## Change in volume per atom and distance to the site's neighbours across point defects in crystals that contain nitrogen

The table covers 12 point defects in crystals that contain nitrogen. Each row gives the change in volume per atom and distance to the site's neighbours as calculated with CHGNet 0.3.0 in the chgnet package.

| crystal | crystal structure | defect | change in volume (%) | mean distance to neighbours (Å) |
|---|---|---|---|---|
| Hf4N3 | I4/mmm | 12.5% Bi | 5.91 | 2.72 |
| YSc2InN4 | P4mm | 12.5% Zr, −0.75% biaxial strain in the (001) plane | 1.00 | 2.27 |
| Ga5InN6 | Pm | 8.33% C | 1.30 | 1.97 |
| SiGeN2O | Cm | B-doped, cell of 30 atoms | −3.19 | 1.56 |
| W2MoN3 | Amm2 | 16.7% P, +1% biaxial strain in the (001) plane | 6.21 | 2.36 |
| Mg3BN3 | P6_3/mmc | Te-doped, cell of 42 atoms | 4.24 | 2.64 |
| SiGe5N8 | Pm | Ce-doped, cell of 28 atoms | 4.87 | 2.18 |
| AlGaPN | P3m1 | 12.5% Pb | 3.38 | 2.32 |
| AlBN2 | C222 | C-doped, +3% biaxial strain in the (110) plane, cell of 32 atoms | 0.70 | 1.66 |
| Hf3CN2 | P6_322 | 25% Se | 10.69 | 2.56 |
| GaN | wurtzite | Ge-doped, cell of 36 atoms | 4.53 | 2.32 |
| Al2InPN2 | P3m1 | 12.5% C | 0.42 | 2.07 |

There is a tendency for the change in volume per atom to be larger where the distance to the site's neighbours is larger. Compare AlGaPN with 12.5% Pb with Ce-doped SiGe5N8: at 2.32 Å against 2.18 Å, the distance to the site's neighbours of AlGaPN with 12.5% Pb is larger, while its change in volume per atom of 3.38 % is smaller than the 4.87 % of Ce-doped SiGe5N8. B-doped SiGeN2O sits at the low end with a distance to the site's neighbours of 1.56 Å, and Hf4N3 with 12.5% Bi at the high end with 2.72 Å.